### Calculation of longitudinal speed of sound, maximum zone-centre phonon frequency without LO shift and Debye temperature for crystals that contain zirconium

Below, 12 crystals that contain zirconium are listed together with their longitudinal speed of sound, maximum zone-centre phonon frequency without LO shift and Debye temperature, which were obtained from PET-MAD-S 1.6 calculations in UPET.

```
crystal           longitudinal speed of sound (km/s)  max. phonon at Γ, no LO shift (cm⁻¹)  elastic Debye temperature (K)
Zr4GeBi7 (Pm)                                   3.57                                   191                          223.3
Zr2TiZn (P4/mmm)                                4.50                                   197                          249.9
Zr4WSi5 (R-3m)                                  5.39                                   383                          306.7
ZrHfAl4 (F-43m)                                 6.37                                   485                          509.3
ZrHf2C2N (I4mm)                                 6.32                                   579                          553.6
ZrMoN2 (Pnnm)                                   7.81                                   582                          650.8
ZrHf4CN4 (R3m)                                  5.80                                   596                          493.6
Zr2W3N5 (P-6m2)                                 6.12                                   614                          523.4
ZrHfB2 (Pmc2_1)                                 6.05                                   668                          530.7
ZrTi2VC4 (Pmmm)                                 9.07                                   712                          816.9
ZrCu2WO6 (R-3)                                  6.37                                   806                          452.0
Zr3Si3N8 (Pm)                                   7.36                                  1030                          403.1
```

The maximum zone-centre phonon frequency without LO shift ranges from 191 cm⁻¹ for Zr4GeBi7 to 1030 cm⁻¹ for Zr3Si3N8. A tendency is seen for the longitudinal speed of sound to rise with the maximum zone-centre phonon frequency without LO shift: a higher maximum zone-centre phonon frequency without LO shift mostly goes with a higher longitudinal speed of sound. One exception is given by ZrHfB2, whose maximum zone-centre phonon frequency without LO shift (668 cm⁻¹) is higher than that of ZrHfAl4 (485 cm⁻¹) while its longitudinal speed of sound (6.05 km/s) is lower than that of ZrHfAl4 (6.37 km/s).